# Values of mean nearest-neighbour distance, density and band gap for crystals of two elements

The table lists the mean nearest-neighbour distance, density and band gap of 8 crystals of two elements, calculated with rVV10 in the unnamed code. The mean atomic mass comes from the formula, not from the calculations.

| crystal | structure | mean nearest-neighbour distance (Å) | mean atomic mass (u) | density (g/cm³) | band gap (eV) |
|---|---|---|---|---|---|
| CCl4 | C2/c | 1.791 | 30.8 | 2.142 | 4.0 |
| CO2 | Pa-3 | 1.172 | 14.7 | 1.751 | 6.5 |
| TaO2 | CdI2 type | 2.096 | 71.0 | 9.227 | 0.0 |
| HfTe2 | CdI2 type | 2.919 | 144.6 | 7.648 | 0.0 |
| VTe2 | CdI2 type | 2.742 | 102.0 | 6.374 | 0.0 |
| SbS2 | C2/m | 2.367 | 62.0 | 4.231 | 0.7 |
| CuSn | NiAs type | 2.658 | 91.1 | 7.617 | 0.0 |
| SbSe2 | C2/m | 2.586 | 93.2 | 5.440 | 0.5 |

The band gap and the density tend to move in opposite directions across the table.